Crystals that contain iodine: minimum direct gap and formation energy

Calculations with r2SCAN+D3(BJ) in GPAW give the minimum direct gap and formation energy of 12 crystals that contain iodine, collected in the table below. The column for mean atomic mass is the exception here: it is read off the formula, not computed.

```
crystal,structure,minimum direct gap (eV),formation energy (eV/atom),mean atomic mass (u)
CsPbIF2,P4/mmm,2.4,-2.102,101.00
Mg4I5Br3,Cm,4.4,-1.639,80.95
TaI2Cl2,Immm,1.4,-1.251,101.13
CsGeI3,cubic perovskite,0.5,-1.138,117.25
Cd2I3Cl,R-3m,2.4,-1.057,106.83
KGeI3,cubic perovskite,0.4,-1.016,98.49
SnPbI6,R3,1.0,-0.787,135.91
BiSbI6,P312,2.2,-0.729,136.52
Mg2SbI,R3m,0.7,-0.648,74.32
BiSbS2I2,Pmn2_1,2.0,-0.607,108.11
CuI,P-3m1,2.1,-0.343,95.22
AsSI,Pnma,1.8,-0.336,77.96
```

In this table, formation energy and minimum direct gap show no clear relation to each other. Looking at formation energy alone, AsSI leads with −0.336 eV/atom, and CsPbIF2 trails with −2.102 eV/atom.